This table collects calculated bulk modulus and Debye temperature for 13 crystals that contain oxygen. All values come from SevenNet-l3i5 calculations carried out in SevenNet 0.13.0.

<table>
<tr><th>crystal</th><th>structure</th><th>bulk modulus (GPa)</th><th>elastic Debye temperature (K)</th></tr>
<tr><td>TiCd2SnO6</td><td>R3</td><td>134.93</td><td>356.99</td></tr>
<tr><td>Li2BiSbO6</td><td>R3</td><td>67.55</td><td>273.97</td></tr>
<tr><td>Ti3VO8</td><td>C2/m</td><td>217.17</td><td>703.92</td></tr>
<tr><td>TaNbAl2O8</td><td>Cm</td><td>176.36</td><td>539.33</td></tr>
<tr><td>LaSbO4</td><td>Cmc2_1</td><td>125.75</td><td>425.58</td></tr>
<tr><td>BaSrZr2O6</td><td>Pmn2_1</td><td>142.95</td><td>494.04</td></tr>
<tr><td>MgGe2O5</td><td>Cmcm</td><td>158.82</td><td>589.11</td></tr>
<tr><td>Sr2TaFeO6</td><td>P4/mmm</td><td>150.79</td><td>516.81</td></tr>
<tr><td>AlIn3Cu4O8</td><td>C2/m</td><td>131.23</td><td>374.13</td></tr>
<tr><td>Sr2PtSO6</td><td>C2/m</td><td>72.99</td><td>325.47</td></tr>
<tr><td>LuScTi2O7</td><td>C2/c</td><td>132.10</td><td>429.14</td></tr>
<tr><td>Y2VPO8</td><td>I-4m2</td><td>127.68</td><td>487.62</td></tr>
<tr><td>BaSrTiSnO6</td><td>Pmm2</td><td>132.94</td><td>512.58</td></tr>
</table>

Of the crystals listed, Ti3VO8 has the highest Debye temperature, at 703.92 K, and Li2BiSbO6 the lowest, at 273.97 K. As a rule, though not without exceptions, the crystals whose bulk modulus is higher also have the higher Debye temperature. One exception is TiCd2SnO6: its bulk modulus of 134.93 GPa is higher than the 127.68 GPa of Y2VPO8, but its Debye temperature, 356.99 K, is lower than that of Y2VPO8, 487.62 K.